## Results for crystals of three elements: densities of states near the Fermi level

Using LDA in Quantum ESPRESSO 7.5, we computed the densities of states near the Fermi level of 18 crystals of three elements. The table summarizes these results. Structural relaxation preceded these calculations and used PBEsol. The mean atomic mass is not a computed result. It follows directly from the chemical formula.

| crystal | structure | mean atomic mass (u) | DOS within 0.2 eV of the Fermi level (states/eV per atom) |
|---|---|---|---|
| Hf3Nb3Si2 | R32 | 109 | 1.236 |
| HfNiSi4 | R-3m | 58 | 0.329 |
| Ta6CuAu | Pm-3 | 168 | 1.389 |
| LaIr3B2 | P6/mmm | 123 | 0.406 |
| Mn4Se3S | P-43m | 61 | 0.690 |
| Pt4Si3Ge | Pm | 117 | 0.234 |
| TaNbN | P4/nmm | 96 | 0.543 |
| NiPt5Si3 | Amm2 | 124 | 0.216 |
| CoNiSi4 | R-3m | 38 | 0.181 |
| InAu4Sn | C2 | 170 | 0.308 |
| CuPtMo6 | Pm-3 | 104 | 0.844 |
| Ti3Nb2N5 | Immm | 40 | 0.434 |
| LaNi2Ge2 | I4/mmm | 80 | 0.781 |
| Cs4Sb3Cl3 | Cm | 100 | 1.057 |
| TaMoN | P4/nmm | 97 | 0.253 |
| ScTiH4 | R-3m | 16 | 0.339 |
| TiTa2C3 | P-3m1 | 74 | 0.317 |
| Fe3Pd3Pt2 | P-4m2 | 110 | 0.976 |

The density of states near the Fermi level and the mean atomic mass show no clear relation in this table. The density of states near the Fermi level reaches its maximum of 1.389 states/eV per atom for Ta6CuAu. Its minimum, 0.181 states/eV per atom, belongs to CoNiSi4.